### Results for films that contain silicon: density of states near the Fermi level and work function

For 16 films that contain silicon, the density of states near the Fermi level and work function were computed with GPAW using r2SCAN. The values are collected in the table below. Relaxation of the crystal structures had been carried out with PBEsol before the present calculations.

```
crystal,crystal structure,film,DOS within 0.2 eV of the Fermi level (states/eV per atom),work function (eV)
WSi2(001),I4/mmm,3.9 Å,1.03,4.51
WSiGe(100),C2/m,4.0 Å,0.89,4.56
HfTiSi4(010),Amm2,5.4 Å,0.78,4.58
MoSi(001),P2_13,7.3 Å,0.68,4.18
Re2SiGe(001),P2_1,9.7 Å,0.64,4.71
WMoSi4(100),Cmmm,4.5 Å,0.60,4.21
TiSi2(001),Fddd,10.6 Å,0.54,3.71
W2MoSi5Ge(010),Cm,4.6 Å,0.49,4.54
TiSiGe(100),C2/m,6.9 Å,0.46,4.20
Ti2Si3Ge(100),C2,8.4 Å,0.42,4.24
PdPtSiGe(010),P2_1/m,7.2 Å,0.41,4.77
TiNiSi2(100),–,"8 Å, Ti at the surface",0.40,4.35
NiPdSi2(010),Pmc2_1,17.5 Å,0.38,4.30
CoNiSi2(110),Pmc2_1,8.2 Å,0.38,4.53
AlPt5Si4(110),–,"8 Å, Al at the surface",0.36,4.45
CoNiSi4(100),C2/m,12.3 Å,0.24,5.03
```

No clear relation between work function and density of states near the Fermi level emerges from this table. Within this set, CoNiSi4(100) shows the largest work function and TiSi2(001) the smallest.